### Computed electron affinity and band gap of films that contain calcium

We report the electron affinity and band gap of 6 films that contain calcium. Each value was calculated with SCAN, as implemented in VASP. The crystal structures had been relaxed with PBEsol before these calculations.

| crystal | crystal structure | film | electron affinity (eV) | band gap (eV) |
|---|---|---|---|---|
| CaMg2Bi2(0001) | P-3m1 | 22.8 Å | 3.01 | 0.808 |
| Ca2SbBr(11-20) | P-6m2 | 5.3 Å | 2.56 | 1.812 |
| SrCaS2(110) | – | 8 Å, Ca at the surface | 2.13 | 2.702 |
| Ca2BrN(11-20) | R-3m | 7.3 Å | 1.54 | 1.548 |
| CaH2(010) | Pnma | 3.5 Å | 1.53 | 3.829 |
| SrCaH4(010) | Pmc2_1 | 20.8 Å | 0.79 | 3.291 |

The electron affinity spans from 0.79 eV for SrCaH4(010) to 3.01 eV for CaMg2Bi2(0001). Where the band gap is larger, the electron affinity is usually smaller. Compared with Ca2BrN(11-20), Ca2SbBr(11-20) has a larger band gap (1.812 eV against 1.548 eV) but a larger electron affinity (2.56 eV against 1.54 eV), contrary to the trend.